Computed band gaps for crystals of space group Pmm2

This table gives calculated band gaps for 8 crystals of space group Pmm2. The calculations used LDA and were run in Elk. The geometries come from an earlier relaxation with PBE+D3(BJ). No calculation is involved in the mean atomic mass, which is obtained from the formula of each crystal.

\begin{tabular}{lrr}
\hline
crystal & mean atomic mass (u) & band gap (eV) \\
\hline
ZnCdI2Br2 & 98.6 & 1.66 \\
ZnBeTeSe & 70.2 & 1.30 \\
CdHgI2Br2 & 121.1 & 1.19 \\
Al2Se2BrCl & 54.5 & 1.10 \\
ZnCdTeSe & 96.1 & 0.31 \\
SrHgPBr & 99.8 & 0.29 \\
TiSiS2 & 35.0 & 0.00 \\
ZnPbTeSe & 119.8 & 0.00 \\
\hline
\end{tabular}

The band gap of ZnCdI2Br2 is 1.66 eV, that of SrHgPBr is 0.29 eV, even though their mean atomic mass is nearly identical (98.6 u and 99.8 u). A trend linking the mean atomic mass to the band gap cannot be discerned among these values. For the 4 crystals that contain bromine, the mean band gap comes to 1.06 eV, whereas the other crystals average 0.40 eV. Band gaps calculated with LDA are usually smaller than measured ones.